For 14 point defects in crystals that contain cobalt, density of states near the Fermi level and maximum atomic spin moment were calculated with r2SCAN, using the unnamed code. The results are tabulated below. Structures were relaxed beforehand with PBEsol.

\begin{tabular}{lrrrr}
\hline
crystal & crystal structure & defect & DOS within 0.4 eV of the Fermi level (states/eV per atom) & max. spin moment of an atom (μB) \\
\hline
FeCo & CsCl type & Ga-doped, cell of 32 atoms & 0.33 & 3.1 \\
Fe8Co3Ni & Pm-3m & As-doped, cell of 24 atoms & 0.51 & 3.0 \\
Mn2Co2N & Cmmm & C-doped, cell of 25 atoms & 0.57 & 2.5 \\
AlCo & C2/m & Al vacancy, cell of 35 atoms & 0.59 & 1.4 \\
LiCo2 & P6\_3/mmc & Li-on-Co antisite (site 1 of 2), cell of 36 atoms & 0.63 & 2.0 \\
HfCoPt6 & P4/mmm & Au-doped, cell of 32 atoms & 0.65 & 2.4 \\
Fe2Co3Ni2Pt & Pmmm & 12.5\% Mn & 0.66 & 3.5 \\
TaCo2Ir & P4/mmm & Co-on-Ta antisite, cell of 32 atoms & 0.66 & 2.2 \\
HfCo2 & cubic Laves & H interstitial, cell of 25 atoms & 0.72 & 1.3 \\
FeCoNi6 & P4/mmm & Ni vacancy (next to 2 Co, 2 Fe and 8 Ni), cell of 31 atoms & 0.79 & 3.2 \\
MnCo7 & R-3m & Cu-doped, cell of 32 atoms & 0.81 & 3.2 \\
CoRh & WC type & Fe-doped, cell of 36 atoms & 0.82 & 3.2 \\
Co3IrRu & Cm & 25\% Cu & 1.02 & 2.0 \\
CoNi4Ru3 & P2/m & Rh-doped, cell of 32 atoms & 1.14 & 2.1 \\
\hline
\end{tabular}

Sorting by density of states near the Fermi level gives no recognisable pattern in maximum atomic spin moment. For the 4 crystals that contain iron, the mean density of states near the Fermi level comes to 0.57 states/eV per atom. The other crystals give 0.76 states/eV per atom.